**Films with (110) faces: maximum atomic spin moment and work function**

The table lists maximum atomic spin moment and work function for 18 films with (110) faces. All values were calculated with r2SCAN in the unnamed plane-wave code. The crystal structures were relaxed beforehand with PBEsol.

```
crystal        crystal structure                     film  max. spin moment of an atom (μB)  work function (eV)
Ce2Eu3O5(110)                  –   9 Å, Ce at the surface                             6.668                2.47
EuO(110)               rock salt                    8.8 Å                             6.676                2.48
GdS(110)               rock salt                    9.8 Å                             7.121                3.09
GdCd(110)              CsCl type                   21.0 Å                             7.413                3.50
LiMnPd2(110)             Heusler                    8.5 Å                             4.214                4.04
MnFe2Co(110)                P4mm                    3.9 Å                             3.689                4.47
MnNi2Sn(110)             Heusler                    8.4 Å                             3.987                4.47
CoCu2(110)                I4/mmm                    6.9 Å                             1.979                4.51
Fe3Sn(110)                 Fm-3m                    6.3 Å                             2.859                4.52
CoNiCu(110)                 I4mm                    8.7 Å                             2.067                4.64
MnFeNiPt(110)               P4mm                    9.5 Å                             4.133                4.65
FeNi(110)                 P4/mmm                    5.2 Å                             3.187                4.66
NiPd(110)                 P4/mmm                    9.4 Å                             1.071                4.88
FeCo(110)              CsCl type                    5.9 Å                             3.074                4.94
NdB6(110)                  Pm-3m                    8.7 Å                             3.388                5.11
Ti3SeO5(110)                   –  10 Å, Se at the surface                             0.268                5.65
NbVO4(110)                I4_1md                    9.4 Å                             1.474                5.75
NiCuO4(110)                 Imma                    4.0 Å                             0.371                6.81
```

Mostly, the work function is smaller in crystals whose maximum atomic spin moment is larger. The tendency does not always hold. For NdB6(110), the maximum atomic spin moment is larger than for CoCu2(110) (3.388 μB against 1.979 μB), and still its work function is larger (5.11 eV against 4.51 eV). Split the table into the 3 crystals that contain copper and the rest. The mean work function is 5.32 eV in the first group and 4.31 eV in the second. The work function ranges from 2.47 eV for Ce2Eu3O5(110) to 6.81 eV for NiCuO4(110).